**Densities of states near the Fermi level of crystals of space group C2/m**

Below, the densities of states near the Fermi level of 8 crystals of space group C2/m are shown. These values were obtained from LDA calculations in GPAW. For the structures, an earlier relaxation with PBE was used. No calculation gives the mean atomic mass. It is read from the formula.

| crystal | DOS within 0.2 eV of the Fermi level (states/eV per atom) | mean atomic mass (u) |
|---|---|---|
| InAuSn | 0.389 | 143.5 |
| TiGa6W | 0.293 | 81.3 |
| In4Sn | 0.453 | 115.6 |
| Al5NiCu4 | 0.246 | 44.8 |
| TiAl6W | 0.255 | 49.2 |
| Ga2In3Te3Se2 | 0.437 | 102.5 |
| Cd5Te4Se | 0.339 | 115.1 |
| TiIn6W | 0.585 | 115.1 |

The density of states near the Fermi level ranges from 0.246 states/eV per atom for Al5NiCu4 to 0.585 states/eV per atom for TiIn6W. A tendency is seen between density of states near the Fermi level and mean atomic mass. Where the density of states near the Fermi level is higher, the mean atomic mass is mostly higher too. One exception is TiIn6W compared with InAuSn: TiIn6W has the higher density of states near the Fermi level of the two (0.585 states/eV per atom against 0.389 states/eV per atom), yet its mean atomic mass is lower (115.1 u against 143.5 u). The crystals that contain indium number 4. A mean density of states near the Fermi level of 0.466 states/eV per atom is found for them, against 0.283 states/eV per atom for the rest. Down one group, with all else kept, the density of states near the Fermi level rises step by step: TiAl6W 0.255 states/eV per atom, TiGa6W 0.293 states/eV per atom, TiIn6W 0.585 states/eV per atom.